# Zinc-doped crystals, computed substitution energy and maximum gap near the Fermi level

Calculated substitution energy and maximum gap near the Fermi level for 14 zinc-doped crystals follow. Method: r2SCAN, program: VASP.

| crystal | crystal structure | defect | substitution energy (eV) | max. gap near the Fermi level (eV) |
|---|---|---|---|---|
| TlS | I4/mcm | Zn-doped, cell of 32 atoms | -0.5 | 0.66 |
| InCuSe2 | I-42d | Zn-doped, cell of 32 atoms | 0.1 | 0.21 |
| Ga3InCu4O8 | P2/m | Zn-doped, cell of 32 atoms | 0.4 | 0.63 |
| Ga5InAs6 | P3m1 | Zn-doped, cell of 48 atoms | 0.6 | 0.55 |
| AlIn5As6 | Cm | Zn-doped, cell of 24 atoms | 0.7 | 0.48 |
| Al2GaIn3N6 | P3m1 | Zn-doped, cell of 36 atoms | 0.7 | 0.84 |
| AlGa3As2P2 | Cm | Zn-doped, cell of 32 atoms | 1.3 | 1.61 |
| Al4As3P | P-43m | Zn-doped, cell of 32 atoms | 1.5 | 1.61 |
| YGa2N3 | P3m1 | Zn-doped, cell of 24 atoms | 2.3 | 1.40 |
| GaAlN2 | Cm | Zn-doped, cell of 36 atoms | 2.8 | 3.32 |
| K2NaAlF6 | Fm-3m | Zn-doped, cell of 40 atoms | 4.8 | 5.58 |
| Ba2AlSbO6 | Fm-3m | Zn-doped, cell of 40 atoms | 5.5 | 2.30 |
| AlAgO2 | R-3m | Zn-doped, cell of 28 atoms | 5.7 | 1.94 |
| Al4Bi2O9 | Pbam | Zn-doped, cell of 30 atoms | 6.4 | 3.16 |

At the top of the maximum gap near the Fermi level range is Zn-doped K2NaAlF6 with 5.58 eV. At the bottom is Zn-doped InCuSe2 with 0.21 eV. Maximum gap near the Fermi level and substitution energy tend to rise together: where maximum gap near the Fermi level is larger, substitution energy is usually higher. An exception: Zn-doped TlS has a larger maximum gap near the Fermi level than Zn-doped AlIn5As6 (0.66 eV, 0.48 eV), while its substitution energy of -0.5 eV is lower than the 0.7 eV of Zn-doped AlIn5As6. Comparing Zn-doped GaAlN2 with Zn-doped AlAgO2 gives a further exception. With 3.32 eV, the maximum gap near the Fermi level of Zn-doped GaAlN2 is larger than the 1.94 eV of Zn-doped AlAgO2, but the substitution energy of Zn-doped GaAlN2 is lower: 2.8 eV versus 5.7 eV. For the 5 crystals that contain indium, the mean maximum gap near the Fermi level comes to 0.54 eV. The other crystals give 2.40 eV. Defects are neutral, and the pure elements serve as the source and sink for exchanged atoms.